## Computed surface energy, band gap and density of states near the Fermi level of films with (11-20) faces

This table lists surface energy, band gap and density of states near the Fermi level for 8 films with (11-20) faces. All values were calculated with LDA in VASP.

| crystal | crystal structure | film | surface energy (J/m²) | band gap (eV) | DOS within 0.2 eV of the Fermi level (states/eV per atom) |
|---|---|---|---|---|---|
| TlPb(11-20) | R-3m | 5.1 Å | 0.5 | 0.000 | 0.542 |
| La2NiSi3(11-20) | P-6m2 | 8.1 Å | 1.4 | 0.000 | 0.787 |
| TiS(11-20) | WC type | 11.2 Å | 2.2 | 0.000 | 0.862 |
| NiPd(11-20) | R-3m | 5.3 Å | 2.3 | 0.000 | 1.764 |
| NiCu3(11-20) | R-3m | 6.2 Å | 2.3 | 0.000 | 0.615 |
| TiMoN2(11-20) | P-6m2 | 4.3 Å | 2.7 | 0.000 | 0.871 |
| NbN(11-20) | WC type | 8.8 Å | 3.4 | 0.000 | 0.543 |
| TiTa3C3(11-20) | R3m | 7.7 Å | 3.9 | 0.000 | 0.610 |

The density of states near the Fermi level does not follow the surface energy in any clear way here.